For 7 crystals with the rock-salt structure, the table gives the volume per atom and density as we calculate them with PBE+U, using the unnamed plane-wave code. We take the mean atomic mass from the formula, not from the calculations.

<table>
<tr><th>crystal</th><th>mean atomic mass (u)</th><th>volume per atom (Å³)</th><th>density (g/cm³)</th></tr>
<tr><td>NdSe</td><td>111.6</td><td>26.69</td><td>6.943</td></tr>
<tr><td>NdS</td><td>88.2</td><td>23.70</td><td>6.177</td></tr>
<tr><td>CoO</td><td>37.5</td><td>9.74</td><td>6.387</td></tr>
<tr><td>FeO</td><td>35.9</td><td>10.24</td><td>5.826</td></tr>
<tr><td>MgO</td><td>20.2</td><td>9.63</td><td>3.476</td></tr>
<tr><td>NdTe</td><td>135.9</td><td>32.31</td><td>6.986</td></tr>
<tr><td>CdO</td><td>64.2</td><td>13.55</td><td>7.869</td></tr>
</table>

NdTe has the largest volume per atom in the table, 32.31 Å³, and MgO has the smallest volume per atom, 9.63 Å³. In most cases, a larger volume per atom goes with a higher mean atomic mass. The tendency does not hold for FeO and CoO. Although FeO has the larger volume per atom of the two, 10.24 Å³ against 9.74 Å³, its mean atomic mass of 35.9 u is lower than the 37.5 u of CoO. With one element moving down its group, the volume per atom rises each time, as the series NdS 23.70 Å³, NdSe 26.69 Å³, NdTe 32.31 Å³ shows. We split the table into the 4 crystals that contain oxygen and the others. The mean volume per atom is 10.79 Å³ for the first group and 27.57 Å³ for the second.